For 17 crystals of two elements, the maximum zone-centre phonon frequency without LO shift and density of states near the Fermi level were calculated with PBEsol using GPAW, and the results are collected in the table below.

| crystal | structure | max. phonon at Γ, no LO shift (cm⁻¹) | DOS within 0.2 eV of the Fermi level (states/eV per atom) |
|---|---|---|---|
| SrSi2 | P6/mmm | 413.29 | 0.58 |
| LiSi | Fd-3m | 354.62 | 0.41 |
| ScS | rock salt | 328.51 | 0.51 |
| Al3Rh | P4/mmm | 314.01 | 0.40 |
| V3Ru | Fm-3m | 303.46 | 0.56 |
| TiAl | P4/nmm | 280.54 | 0.94 |
| Cu3Pt2 | P-3m1 | 261.11 | 0.90 |
| Zn2Si | antifluorite | 252.63 | 0.22 |
| Mg3Sn | Cu3Au type | 244.13 | 0.39 |
| TaGe | zinc blende | 243.26 | 0.83 |
| NiW | P4/mmm | 226.11 | 0.92 |
| TaIr3 | Cu3Au type | 177.75 | 0.36 |
| RuMo | WC type | 164.93 | 0.90 |
| Ir3Mo | Cu3Au type | 163.62 | 0.79 |
| NaPb | P4/mmm | 159.71 | 0.44 |
| LaAu2 | P6/mmm | 136.88 | 0.81 |
| InTe | rock salt | 90.21 | 0.44 |

Of the crystals listed, SrSi2 has the highest maximum zone-centre phonon frequency without LO shift (413.29 cm⁻¹) and InTe the lowest (90.21 cm⁻¹). Sorting by maximum zone-centre phonon frequency without LO shift does not bring the density of states near the Fermi level into any recognisable order. A near-identical maximum zone-centre phonon frequency without LO shift, 244.13 cm⁻¹ for Mg3Sn and 243.26 cm⁻¹ for TaGe, does not bring a similar density of states near the Fermi level. The values are 0.39 states/eV per atom and 0.83 states/eV per atom.